Crystals with the rock-salt structure: calculated Fermi velocity and lattice parameter a

For each of 8 crystals with the rock-salt structure, we calculated the Fermi velocity and lattice parameter a with vdW-DF-cx, using VASP.

| crystal | mean Fermi velocity (×10⁵ m/s) | a (Å) |
|---|---|---|
| MoP | 3.762 | 4.9170 |
| VC | 4.671 | 4.1363 |
| ScBi | 6.405 | 5.9557 |
| BeTe | 6.654 | 5.3462 |
| NbC | 7.944 | 4.4833 |
| TaC | 9.529 | 4.4554 |
| ZrN | 10.194 | 4.5652 |
| SiSn | 12.701 | 5.6116 |

The highest Fermi velocity in the table, 12.701 ×10⁵ m/s, is found for SiSn. At the other end, MoP has the lowest Fermi velocity, 3.762 ×10⁵ m/s. The lattice parameter a and the Fermi velocity appear to vary independently here. The Fermi velocity grows steadily as we move down the group in VC 4.671 ×10⁵ m/s, NbC 7.944 ×10⁵ m/s, TaC 9.529 ×10⁵ m/s.